# Ionisation energy, minimum direct gap and electron affinity of films that contain phosphorus

The table lists the calculated ionisation energy, minimum direct gap and electron affinity of 6 films that contain phosphorus, obtained with PBE in SIESTA. Before these calculations, the structures were relaxed with r2SCAN.

| crystal | crystal structure | film | ionisation energy (eV) | minimum direct gap (eV) | electron affinity (eV) |
|---|---|---|---|---|---|
| Al2AsP(110) | Pmn2_1 | 3.4 Å | 5.57 | 2.675 | 2.899 |
| AlInP2(11-20) | R3m | 8.0 Å | 5.39 | 1.693 | 3.928 |
| InP(11-20) | wurtzite | 6.3 Å | 5.42 | 1.644 | 4.067 |
| In3AsP2(100) | Imm2 | 8.4 Å | 5.00 | 1.303 | 3.695 |
| Ba2PCl(11-20) | R-3m | 6.9 Å | 2.22 | 0.651 | 1.611 |
| BaCd2P2(11-20) | P-3m1 | 6.7 Å | 3.48 | 0.625 | 2.857 |

Al2AsP(110) has the largest minimum direct gap in the table, at 2.675 eV, and BaCd2P2(11-20) the smallest, at 0.625 eV. A larger minimum direct gap tends to go with a higher ionisation energy. AlInP2(11-20) departs from this: its minimum direct gap is larger than that of InP(11-20) (1.693 eV against 1.644 eV), yet its ionisation energy is lower (5.39 eV against 5.42 eV).